## Calculated band gap, ionisation energy and electron affinity for films with (11-20) faces

For 16 films with (11-20) faces, band gap, ionisation energy and electron affinity were calculated with MS2 in GPAW and are given in the table. These calculations used structures relaxed previously with PBE.

| crystal | crystal structure | film | band gap (eV) | ionisation energy (eV) | electron affinity (eV) |
|---|---|---|---|---|---|
| Al2O3(11-20) | R-3 | 9.7 Å | 4.018 | 7.5 | 3.48 |
| GaP(11-20) | wurtzite | 3.9 Å | 2.217 | 6.0 | 3.80 |
| GaAlP2(11-20) | P3m1 | 7.8 Å | 2.130 | 6.0 | 3.85 |
| Cd2HgSeS2(11-20) | P3m1 | 4.3 Å | 1.895 | 5.9 | 4.03 |
| AlAs(11-20) | wurtzite | 16.2 Å | 1.860 | 5.6 | 3.73 |
| Al2GaP3(11-20) | P3m1 | 7.8 Å | 1.709 | 5.9 | 4.24 |
| GaInSbAs(11-20) | P3m1 | 4.4 Å | 1.620 | 5.4 | 3.73 |
| Li4IN(11-20) | R-3m | 3.9 Å | 1.616 | 3.6 | 1.96 |
| LiGaSe2(11-20) | R3m | 10.1 Å | 1.416 | 5.9 | 4.45 |
| GaAlAs2(11-20) | R3m | 8.1 Å | 1.340 | 5.4 | 4.09 |
| AlGaPN(11-20) | R3m | 7.1 Å | 1.268 | 5.7 | 4.38 |
| GaAuTeS(11-20) | R3m | 8.5 Å | 1.255 | 5.4 | 4.16 |
| CaGa2As2(11-20) | R-3m | 4.0 Å | 1.224 | 4.2 | 2.98 |
| AlB2P3(11-20) | P3m1 | 8.5 Å | 0.796 | 5.4 | 4.65 |
| SrGa2H2(11-20) | P-3m1 | 4.4 Å | 0.382 | 3.5 | 3.12 |
| B2PN(11-20) | R3m | 10.2 Å | 0.296 | 5.0 | 4.69 |

The band gap ranged from 0.296 eV for B2PN(11-20) to 4.018 eV for Al2O3(11-20). On the whole, a larger band gap went with a higher ionisation energy in this table. The comparison of Li4IN(11-20) with AlB2P3(11-20) ran the other way. With 1.616 eV against 0.796 eV, Li4IN(11-20) had the larger band gap, yet its ionisation energy of 3.6 eV was lower than the 5.4 eV of AlB2P3(11-20). The band gap was almost equal for GaInSbAs(11-20) and Li4IN(11-20), at 1.620 eV and 1.616 eV, while the ionisation energy differed clearly, at 5.4 eV and 3.6 eV.